Crystals of space group P6/mmm and their Fermi velocity and density of states near the Fermi level

Calculated values of Fermi velocity and density of states near the Fermi level are reported here for 10 crystals of space group P6/mmm. They were obtained with FLEUR at the LDA (VWN) level. All calculations used structures that had been relaxed beforehand with PBEsol. The mean atomic mass listed in the table is not a calculated quantity but follows directly from the chemical formula.

| crystal | mean atomic mass (u) | mean Fermi velocity (×10⁵ m/s) | DOS within 0.2 eV of the Fermi level (states/eV per atom) |
|---|---|---|---|
| MgB2 | 15.3 | 8.4 | 0.2 |
| NaCu2 | 50.0 | 10.1 | 0.3 |
| LuB2 | 65.5 | 6.8 | 0.3 |
| ScB2 | 22.2 | 6.0 | 0.3 |
| TaB2 | 67.5 | 9.0 | 0.3 |
| YB2 | 36.8 | 6.0 | 0.3 |
| LaCu2 | 88.7 | 5.4 | 0.6 |
| CrB2 | 24.5 | 2.8 | 0.9 |
| Ti | 47.9 | 2.3 | 1.0 |
| Mo | 96.0 | 4.2 | 1.3 |

Crystals with a higher density of states near the Fermi level generally have a lower Fermi velocity, although the trend is not without exceptions. The trend does not hold for NaCu2 and MgB2. The density of states near the Fermi level is higher for NaCu2 (0.3 states/eV per atom) than for MgB2 (0.2 states/eV per atom), but the Fermi velocity of NaCu2, 10.1 ×10⁵ m/s, is higher than the 8.4 ×10⁵ m/s of MgB2. NaCu2 shows the highest Fermi velocity of all entries, 10.1 ×10⁵ m/s. At the other end of the range lies Ti, with 2.3 ×10⁵ m/s.